The table below lists the gap between filled and empty levels and maximum atomic spin moment of 12 point defects in crystals that contain silicon. All values were calculated with HSEsol in VASP. Structural relaxation had been carried out separately, with r2SCAN, prior to these calculations.

```
crystal     crystal structure                                      defect  gap between filled and empty levels (eV)  max. spin moment of an atom (μB)
SiGe5N8                    Pm  Ge vacancy (site 3 of 5), cell of 27 atoms                                      1.34                              0.62
YScSiO5                    C2                  Cl-doped, cell of 32 atoms                                      1.21                              0.45
Si5SnN8                    Pm                                     4.17% O                                      1.10                              0.28
Si3Ge2SnN8                 C2                  In-doped, cell of 28 atoms                                      1.09                              0.42
SiO2                   P3_221                                    8.33% Au                                      1.08                              0.29
MgSiN2                  I-42d                  Sb-doped, cell of 40 atoms                                      0.45                              0.28
Si3Sn3N8                   Pm                   B-doped, cell of 28 atoms                                      0.08                              0.42
Si3N4                   Fd-3m                  Al-doped, cell of 28 atoms                                      0.00                              0.16
SiGe              zinc blende                  Mn-doped, cell of 32 atoms                                      0.00                              3.99
Si2SnN4                P2_1/m                   B-doped, cell of 28 atoms                                      0.00                              0.32
Si2Ge                    C2/m  Si vacancy (site 3 of 4), cell of 71 atoms                                      0.00                              0.19
SiGeO4                   Cmmm                Ge vacancy, cell of 23 atoms                                      0.00                              0.49
```

For these crystals, the maximum atomic spin moment was not a useful guide to the gap between filled and empty levels, as the two showed no clear relation.